Computed formation energy and minimum direct gap for crystals of space group Imma that contain oxygen

We calculated the formation energy and minimum direct gap of 16 crystals of space group Imma that contain oxygen. The calculations used PBEsol and were run in GPAW.

\begin{tabular}{lrr}
\hline
crystal & formation energy (eV/atom) & minimum direct gap (eV) \\
\hline
BaZrSn2O7 & -2.368 & 2.3 \\
ZnCdSiO4 & -1.723 & 1.1 \\
BaZrPb2O7 & -1.903 & 0.6 \\
TiZnO3 & -2.364 & 1.9 \\
BaSnO3 & -2.301 & 0.9 \\
BaZrSi2O7 & -2.764 & 2.1 \\
MgZnGeO4 & -1.966 & 1.9 \\
ZnCoSiO4 & -1.677 & 0.7 \\
BaPbO3 & -1.785 & 0.3 \\
CdTiO3 & -2.287 & 2.0 \\
MgZnSiO4 & -2.390 & 3.1 \\
BaZrGe2O7 & -2.345 & 2.2 \\
SiO2 & -2.756 & 5.5 \\
MgTiO3 & -2.911 & 1.9 \\
WO3 & -2.165 & 0.6 \\
YAlO3 & -3.393 & 4.4 \\
\hline
\end{tabular}

The minimum direct gap is largest for SiO2 (5.5 eV) and smallest for BaPbO3 (0.3 eV). The formation energy and the minimum direct gap tend to move in opposite directions. A higher formation energy usually comes with a smaller minimum direct gap. An exception to the trend: BaZrSn2O7 has a higher formation energy than MgTiO3 (−2.368 eV/atom against −2.911 eV/atom), but a larger minimum direct gap (2.3 eV against 1.9 eV). Likewise, ZnCdSiO4 and WO3 run against the tendency. For ZnCdSiO4, the formation energy is −1.723 eV/atom and the minimum direct gap is 1.1 eV. For WO3, the values are −2.165 eV/atom and 0.6 eV. So ZnCdSiO4 has the higher formation energy but the larger minimum direct gap. Only one element differs along BaZrSi2O7 2.1 eV, BaZrGe2O7 2.2 eV, BaZrSn2O7 2.3 eV, BaZrPb2O7 0.6 eV, each time one row further down the group. The minimum direct gap goes up at some steps and down at others.